## Data brief on films that contain oxygen: electron affinity, band gap and ionisation energy

The table lists 11 films that contain oxygen with their electron affinity, band gap and ionisation energy. I calculated all values with HSE03 in VASP 6.6.1. The geometries come from an earlier relaxation with PBEsol.

```json
[
  {"crystal": "Na2SO4(010)", "crystal structure": "Fddd", "film": "9.8 Å", "electron affinity (eV)": 1.9, "band gap (eV)": 5.86, "ionisation energy (eV)": 7.7},
  {"crystal": "HfTiO4(100)", "crystal structure": "I-4m2", "film": "3.9 Å", "electron affinity (eV)": 3.0, "band gap (eV)": 5.09, "ionisation energy (eV)": 8.1},
  {"crystal": "MgTiO3(0001)", "crystal structure": "R-3", "film": "18.5 Å", "electron affinity (eV)": 1.9, "band gap (eV)": 4.99, "ionisation energy (eV)": 6.9},
  {"crystal": "ZrHfO4(001)", "crystal structure": "P2_1/c", "film": "5.4 Å", "electron affinity (eV)": 2.8, "band gap (eV)": 4.81, "ionisation energy (eV)": 7.6},
  {"crystal": "TiSnO4(100)", "crystal structure": "I-4m2", "film": "7.7 Å", "electron affinity (eV)": 4.0, "band gap (eV)": 4.00, "ionisation energy (eV)": 8.0},
  {"crystal": "GeSnO4(010)", "crystal structure": "P2_1/c", "film": "4.6 Å", "electron affinity (eV)": 5.9, "band gap (eV)": 3.31, "ionisation energy (eV)": 9.2},
  {"crystal": "CoSbO4(110)", "crystal structure": "Imma", "film": "6.3 Å", "electron affinity (eV)": 4.6, "band gap (eV)": 2.72, "ionisation energy (eV)": 7.3},
  {"crystal": "TiSiO4(100)", "crystal structure": "Cmmm", "film": "15.6 Å", "electron affinity (eV)": 6.3, "band gap (eV)": 2.20, "ionisation energy (eV)": 8.5},
  {"crystal": "Cu2O(111)", "crystal structure": "Pn-3m", "film": "4.9 Å", "electron affinity (eV)": 4.1, "band gap (eV)": 1.80, "ionisation energy (eV)": 5.9},
  {"crystal": "SnO2(001)", "crystal structure": "Pa-3", "film": "10.2 Å", "electron affinity (eV)": 6.5, "band gap (eV)": 1.72, "ionisation energy (eV)": 8.2},
  {"crystal": "SnSiO4(001)", "crystal structure": "P-42_1m", "film": "11.9 Å", "electron affinity (eV)": 4.8, "band gap (eV)": 1.41, "ionisation energy (eV)": 6.2}
]
```

The largest band gap in the table belongs to Na2SO4(010), at 5.86 eV, and the smallest to SnSiO4(001), at 1.41 eV. Where the band gap is larger, the electron affinity is usually smaller. I note an exception in GeSnO4(010) and Cu2O(111). The band gap is 3.31 eV for GeSnO4(010) and 1.80 eV for Cu2O(111), and the electron affinity is 5.9 eV and 4.1 eV, so the electron affinity of GeSnO4(010) is larger. I find another exception in TiSiO4(100) and SnSiO4(001): TiSiO4(100) has the larger band gap of the two (2.20 eV versus 1.41 eV) and still shows a larger electron affinity (6.3 eV versus 4.8 eV).